### Crystals of three elements: densities of states at the Fermi level

This table contains densities of states at the Fermi level of 10 crystals of three elements. The values come from r2SCAN+rVV10 calculations run in VASP. The geometries were taken from a previous relaxation with PBE+D3(BJ). The column for mean atomic mass is computed from the formula alone.

```json
[
  {"crystal": "ReTeS (R3m)", "mean atomic mass (u)": 115, "DOS at the Fermi level (states/eV per atom)": 0.875},
  {"crystal": "ReSeS (R3m)", "mean atomic mass (u)": 99, "DOS at the Fermi level (states/eV per atom)": 0.676},
  {"crystal": "TaPtS4 (P2/m)", "mean atomic mass (u)": 84, "DOS at the Fermi level (states/eV per atom)": 0.653},
  {"crystal": "ReSeS (P-3m1)", "mean atomic mass (u)": 99, "DOS at the Fermi level (states/eV per atom)": 0.619},
  {"crystal": "VPtS4 (P2/m)", "mean atomic mass (u)": 62, "DOS at the Fermi level (states/eV per atom)": 0.415},
  {"crystal": "Ti2TeSe3 (P3m1)", "mean atomic mass (u)": 77, "DOS at the Fermi level (states/eV per atom)": 0.393},
  {"crystal": "PtSnTe4 (C2/m)", "mean atomic mass (u)": 137, "DOS at the Fermi level (states/eV per atom)": 0.380},
  {"crystal": "TiMoS4 (P-6m2)", "mean atomic mass (u)": 45, "DOS at the Fermi level (states/eV per atom)": 0.169},
  {"crystal": "Au2IBr (Amm2)", "mean atomic mass (u)": 150, "DOS at the Fermi level (states/eV per atom)": 0.070},
  {"crystal": "HfTeSe (C2/m)", "mean atomic mass (u)": 128, "DOS at the Fermi level (states/eV per atom)": 0.062}
]
```

The density of states at the Fermi level ranges from 0.062 states/eV per atom for HfTeSe to 0.875 states/eV per atom for ReTeS. In this table, density of states at the Fermi level and mean atomic mass appear unrelated. Separating the 3 crystals that contain rhenium from the others gives mean densities of states at the Fermi level of 0.723 states/eV per atom and 0.306 states/eV per atom, respectively.